# Formation energy, density and mean nearest-neighbour distance of crystals that contain silicon

For 9 crystals that contain silicon, the formation energy, density and mean nearest-neighbour distance shown below come from calculations with PET-MAD-S 1.6, run in UPET.

| crystal | formation energy (eV/atom) | density (g/cm³) | mean nearest-neighbour distance (Å) |
|---|---|---|---|
| Si11C (P3m1) | 0.1802 | 2.4 | 2.2353 |
| Pd2SiGe (Pmn2_1) | -0.4539 | 8.4 | 2.4715 |
| TiSi8SnC10 (R3m) | -0.1434 | 3.8 | 1.8998 |
| NaLaSi4 (Pmmm) | -0.3158 | 3.6 | 2.6303 |
| MgAl2InSi2 (Pmn2_1) | 0.0747 | 3.7 | 2.6570 |
| Pd2Si (Pnnm) | -0.4560 | 9.0 | 2.4418 |
| Ti6AlSiC4 (P-6m2) | -0.9488 | 4.3 | 2.2215 |
| Ta3Si5Ge (C2) | -0.4082 | 9.6 | 2.5635 |
| TiPtSi (half-Heusler) | -1.0398 | 8.9 | 2.5403 |

Looking at formation energy alone, Si11C leads with 0.1802 eV/atom, and TiPtSi trails with -1.0398 eV/atom. As a rule, the density falls as the formation energy rises in this table. Ta3Si5Ge and Ti6AlSiC4 go against this tendency. Ta3Si5Ge has the higher formation energy (-0.4082 eV/atom against -0.9488 eV/atom), yet its density is higher than that of Ti6AlSiC4: 9.6 g/cm³ compared with 4.3 g/cm³. On average, the formation energy comes to -0.7107 eV/atom for the 3 crystals that contain titanium, and to -0.2298 eV/atom for the rest. Not every crystal listed here is guaranteed to be makeable. Calculations of this kind cannot settle that, and some exist only on paper.